The band gaps shown below were not measured but calculated, with PBE in GPAW 26.7.0, for 16 crystals of space group Cc. For these calculations we started from crystal structures that had been relaxed with PBEsol. One column needs no calculation at all: the mean atomic mass comes straight from the formula of each crystal.

```
crystal   mean atomic mass (u)  band gap (eV)
BaTeSe                     115            0.4
Si2CSO                      23            2.7
Cd4Te3Se                   114            0.6
Li2CS2O                     18            1.9
GaAgSeS                     72            0.7
BaSeO                       77            1.6
In2S3                       65            1.6
InAuS3                      82            1.3
InAgSeS                     83            0.2
PdPtSiGe                   101            0.0
TaNbSb2                    129            0.0
MgZn3O4                     36            1.4
ZnP2O6                      25            4.9
Na4SnO3                     32            1.9
Ga3Sb2As                    88            0.1
BaSeS                       83            1.0
```

The mean atomic mass and the band gap generally move in opposite directions here: where the mean atomic mass is higher, the band gap is usually smaller. An exception can be found in BaTeSe and PdPtSiGe. With 115 u, BaTeSe has a higher mean atomic mass than PdPtSiGe with 101 u, yet its band gap (0.4 eV) is larger than the band gap of PdPtSiGe (0.0 eV).